The net spin moment per atom outside the frozen 4f shells and volume per atom given here for 7 crystals that contain manganese were obtained by calculation, with PBE+U as the method and VASP as the code. While the other values are calculated, the mean atomic mass is simply obtained from the chemical formula.

```
crystal,structure,"net moment per atom, without frozen 4f (μB)",mean atomic mass (u),volume per atom (Å³)
GdErV2Mn2,C2/m,1.07,89,18.2
EuTmMnC2,Pnma,1.35,80,16.3
PrMnGeO5,P-1,0.50,44,12.9
LaNd3Mn4O12,Pm,0.80,49,12.5
Pr3Mn4PbO12,Pm,0.75,52,12.2
Sm2MnRhO6,P2_1/c,0.40,55,12.1
CaPrMn2O6,Pmn2_1,0.70,39,11.6
```

Across the table, crystals with a larger volume per atom mostly have a larger net spin moment per atom outside the frozen 4f shells as well, although the link is not strict. One exception is PrMnGeO5 compared with Pr3Mn4PbO12. Although the volume per atom of PrMnGeO5 is larger, at 12.9 Å³ against 12.2 Å³, its net spin moment per atom outside the frozen 4f shells of 0.50 μB is smaller than the 0.75 μB of Pr3Mn4PbO12. Looking at the net spin moment per atom outside the frozen 4f shells column, EuTmMnC2 stands at the top with 1.35 μB, whereas Sm2MnRhO6, at 0.40 μB, has the smallest net spin moment per atom outside the frozen 4f shells of the table.

These calculations leave open whether all the crystals can be made, since some of them have so far existed only on paper.